Crystals of four elements: bulk modulus, longitudinal speed of sound and formation energy

The entries in the table are the bulk modulus, longitudinal speed of sound and formation energy of 9 crystals of four elements, computed with PET-OMAD-S in UPET.

```
crystal      structure  bulk modulus (GPa)  longitudinal speed of sound (km/s)  formation energy (eV/atom)
Y6ScGaN8          C2/m               167.4                                 7.1                       −1.63
Y2Sc3InN6           Cm               176.9                                 7.6                       −1.60
YSc2In3N6         Imm2               177.2                                 6.9                       −0.88
NbW2CN2           Amm2               342.1                                 6.6                       −0.52
Cd4Te2SeS           Pm                46.2                                 3.4                       −0.46
LaYRu6B4        P6/mmm               216.7                                 6.0                       −0.42
Al2GaIn3As6       P3m1                59.1                                 4.4                       −0.27
Zn4SiSn3P8          C2                73.8                                 5.4                       −0.21
Cd2SiSnP4          I-4                71.9                                 5.1                       −0.14
```

Of the crystals listed, Cd2SiSnP4 has the highest formation energy, −0.14 eV/atom, and Y6ScGaN8 the lowest, −1.63 eV/atom. As a rule, though not always, a crystal with a higher formation energy has a lower longitudinal speed of sound. The trend does not hold for Zn4SiSn3P8 and Cd4Te2SeS. With −0.21 eV/atom, Zn4SiSn3P8 has the higher formation energy (against −0.46 eV/atom for Cd4Te2SeS), but its longitudinal speed of sound is higher: 5.4 km/s against 3.4 km/s.